Work function and density of states near the Fermi level for films that contain ruthenium

The following 11 films that contain ruthenium are listed with their work function and density of states near the Fermi level, as calculated in SIESTA with optB88-vdW. The crystal structures were relaxed beforehand with PBEsol.

```
crystal,crystal structure,film,work function (eV),DOS within 0.2 eV of the Fermi level (states/eV per atom)
Ni3Ru(100),Pmmn,8.2 Å,5.176,1.74
CoRu(001),–,"12 Å, Ru at the surface",4.939,1.49
MnCo3Ru2(001),–,"12 Å, Mn at the surface",4.486,1.45
CoNiRu(0001),–,"12 Å, Ru at the surface",5.241,1.38
FeCo4Ru(001),–,"8 Å, Ru at the surface",5.030,1.19
CoRuSi2(100),P2_1,4.6 Å,4.670,0.93
NbRuO4(100),Cmmm,9.7 Å,4.999,0.79
MgZrInRu(110),P4mm,6.9 Å,3.935,0.78
TiNbRu2(110),Heusler,6.6 Å,4.345,0.73
TiAlRu2(110),Heusler,6.4 Å,4.547,0.66
VRuO4(100),Cmmm,6.5 Å,5.303,0.46
```

Sorting by work function gives no clear pattern in density of states near the Fermi level.